## Results for crystals of space group Cmc2_1: density, formation energy and minimum optical phonon frequency

For 10 crystals of space group Cmc2_1, the table shows density, formation energy and minimum optical phonon frequency. These are results of SevenNet-l3i5 calculations run in SevenNet 0.13.0.

```
crystal	density (g/cm³)	formation energy (eV/atom)	min. optical phonon at Γ (cm⁻¹)
Ag2SiSe3	5.2	-0.271	21
La2Hf2O7	7.6	-3.538	34
CuGeO2	5.7	-0.736	43
BaSrHgP2	5.6	-0.865	44
BaSrCuP2	4.3	-0.802	50
BaSrZnP2	4.3	-0.956	54
Li4SnS3O	2.7	-1.210	54
BaSrCdP2	4.6	-0.928	60
Ga4CO4	4.6	-1.332	88
B3AsP2	3.8	-0.267	120
```

The lowest density is that of Li4SnS3O, 2.7 g/cm³. The highest is that of La2Hf2O7, 7.6 g/cm³. Broadly, as the density rises here, the minimum optical phonon frequency falls. One exception: Ga4CO4 has a higher density than Li4SnS3O, 4.6 g/cm³ against 2.7 g/cm³, but a higher minimum optical phonon frequency, 88 cm⁻¹ against 54 cm⁻¹. In the series BaSrZnP2 4.3 g/cm³, BaSrCdP2 4.6 g/cm³, BaSrHgP2 5.6 g/cm³, one element moves down a group and the density rises at each step. These calculations say nothing about whether each crystal can be made. Some have only ever existed on paper.